We calculated mean nearest-neighbour distances for 10 crystals that contain selenium. The method was revPBE+D3(BJ) and the program was CP2K 2026.2. The results are collected in the table below. One column needs no calculation at all. The mean atomic mass comes straight from the chemical formula.

```
crystal        structure  mean atomic mass (u)  mean nearest-neighbour distance (Å)
AgTeSe2           I4/mmm                    98                                2.818
Bi2Sb6Te10SeS         Pm                   127                                2.984
LiBSe2              P3m1                    44                                2.087
Cd4TeSe3           P-43m                   102                                2.670
BiSb3Te3Se2S          Cm                   115                                2.870
HgSe            wurtzite                   140                                2.670
Mg5TeSe4           I-4m2                    57                                2.587
Cd4SeS3            P-43m                    78                                2.549
Cd5TeSe4           I-4m2                   101                                2.666
Hg5TeSe4           I-4m2                   145                                2.689
```

Bi2Sb6Te10SeS has the largest mean nearest-neighbour distance in the table, 2.984 Å. At the other end, LiBSe2 has the smallest mean nearest-neighbour distance, 2.087 Å. The mean atomic mass and the mean nearest-neighbour distance tend to move together. A crystal with a higher mean atomic mass usually has a larger mean nearest-neighbour distance as well. The tendency does not hold everywhere. Take HgSe and AgTeSe2. The mean atomic mass of HgSe is 140 u and that of AgTeSe2 is 98 u, so HgSe has the higher mean atomic mass. Even so, the mean nearest-neighbour distance of HgSe is smaller than that of AgTeSe2, 2.670 Å compared with 2.818 Å.